Sheets that contain chlorine and their calculated electron affinity, mean nearest-neighbour distance, ionisation energy and minimum direct gap

The following table covers 8 sheets that contain chlorine. Their electron affinity, mean nearest-neighbour distance, ionisation energy and minimum direct gap are not measured values but results of LDA calculations that I carried out with SIESTA 5.4.2.

```
crystal	form	electron affinity (eV)	mean nearest-neighbour distance (Å)	ionisation energy (eV)	minimum direct gap (eV)
LiClO4	single layer	2.0	1.5494	8.059	6.24
CuCl	single layer	3.8	2.3071	5.586	1.76
AgBiCl2O	single layer	3.9	2.4088	4.380	0.65
CdCl2	parallel, Cl over Cl	3.9	2.6025	7.909	3.97
PbCl2	single layer	4.4	2.8767	7.309	3.46
HgCl2	single layer	4.7	2.6484	7.570	2.88
LiBiCl4	2 layers	4.9	2.5868	7.532	2.81
NiRuCl6	single layer	5.8	2.2590	6.250	0.44
```

- The minimum direct gap is largest for LiClO4 and smallest for NiRuCl6, with values of 6.24 eV and 0.44 eV.
- As a tendency, the ionisation energy and the minimum direct gap rise together: the crystals whose ionisation energy is higher are mostly those whose minimum direct gap is larger.
- Compared with PbCl2, HgCl2 has a higher ionisation energy, 7.570 eV against 7.309 eV. Its minimum direct gap, however, is smaller: 2.88 eV for HgCl2 and 3.46 eV for PbCl2.